The values below are volume per atom, density and lattice parameter c of 8 crystals of space group I-42m, computed with SG4 as implemented in VASP 6.6.1.

```
crystal     volume per atom (Å³)  density (g/cm³)   c (Å)
In4GeBi2Te                 34.93             6.40  13.128
In4GeSb2Te                 33.35             5.62  12.898
GaAgHg2Te4                 32.08             7.05  12.597
Ag2HgSnSe4                 27.38             6.45  12.141
Zn2GaAgTe4                 28.77             5.91  12.111
Cu2HgSnSe4                 24.13             6.56  11.387
Cu2ZnSnSe4                 22.64             5.75  11.310
ZnCu2GeSe4                 21.38             5.64  11.082
```

The lattice parameter c ranges from 11.082 Å for ZnCu2GeSe4 to 13.128 Å for In4GeBi2Te. Where the lattice parameter c is larger, the volume per atom is usually larger too.

Against this tendency, Ag2HgSnSe4 combines a larger lattice parameter c than Zn2GaAgTe4 (12.141 Å against 12.111 Å) with a volume per atom that is smaller (27.38 Å³ against 28.77 Å³). The 3 crystals that contain copper have a mean lattice parameter c of 11.260 Å, the others a mean of 12.575 Å.